The table below lists 14 point defects in crystals that contain iron together with their maximum atomic spin moment and density of states near the Fermi level, all of which were calculated with PBEsol in GPAW. Before these calculations, the crystal structures had been relaxed with a different method, namely PBE.

| crystal | crystal structure | defect | max. spin moment of an atom (μB) | DOS within 0.4 eV of the Fermi level (states/eV per atom) |
|---|---|---|---|---|
| FeSi2 | P4/mmm | B interstitial, cell of 25 atoms | 0.000 | 0.4 |
| In2FeS4 | spinel | 25% Co | 3.174 | 0.5 |
| LiFeAs | P4/nmm | 25% Zn | 0.000 | 0.6 |
| FeNiB2 | Pmc2_1 | 25% S | 1.440 | 0.6 |
| FeCoSi | P-3m1 | 25% Ga, −1.2% biaxial strain in the (0001) plane | 2.688 | 0.7 |
| Fe3N | P6_322 | 25% B | 2.103 | 0.8 |
| Fe3Ni3Pt2 | P-4m2 | 16.7% Ga | 2.874 | 0.9 |
| LuFe2 | cubic Laves | 25% Sc | 1.759 | 0.9 |
| TiFeSb | half-Heusler | Zr-doped, cell of 24 atoms | 1.161 | 0.9 |
| Fe | bcc | 6.25% Li | 2.277 | 1.0 |
| MnFeNi2 | P4/mmm | 25% Co | 3.131 | 1.0 |
| Fe3Pt | Cu3Au type | 16.7% Co | 2.691 | 1.1 |
| Fe3Re | P6_3/mmc | 25% Ti | 0.533 | 1.2 |
| FeCo | R-3m | Fe-on-Co antisite, cell of 32 atoms | 2.442 | 1.3 |

The density of states near the Fermi level does not appear to follow the maximum atomic spin moment in any clear way for these crystals. The two ends of the table in density of states near the Fermi level are the Fe-on-Co antisite in FeCo, with 1.3 states/eV per atom, and the B interstitial in FeSi2, with 0.4 states/eV per atom, the former having the highest density of states near the Fermi level and the latter the lowest density of states near the Fermi level. Although FeCoSi with 25% Ga and Fe3Pt with 16.7% Co hardly differ in maximum atomic spin moment (2.688 μB and 2.691 μB), they are clearly apart in density of states near the Fermi level, the values being 0.7 states/eV per atom for FeCoSi with 25% Ga and 1.1 states/eV per atom for Fe3Pt with 16.7% Co.